### Calculated elastic constant C11, mean nearest-neighbour distance and bulk modulus of elemental crystals

Below are 6 elemental crystals with their elastic constant C11, mean nearest-neighbour distance and bulk modulus, each calculated with vdW-DF2 using SIESTA.

| crystal | C11 (GPa) | mean nearest-neighbour distance (Å) | bulk modulus (GPa) |
|---|---|---|---|
| Li (fcc) | 17 | 3.003 | 15.3 |
| Sr (bcc) | 26 | 4.047 | 17.2 |
| Si (diamond) | 136 | 2.414 | 73.6 |
| W (bcc) | 469 | 2.804 | 282.0 |
| Mg (hcp) | 60 | 3.179 | 35.1 |
| Ta (bcc) | 241 | 2.915 | 183.2 |

If you sort the table by elastic constant C11, it comes out sorted by bulk modulus as well, in every position. Of all the crystals listed, W has the highest elastic constant C11 (469 GPa) and Li the lowest (17 GPa).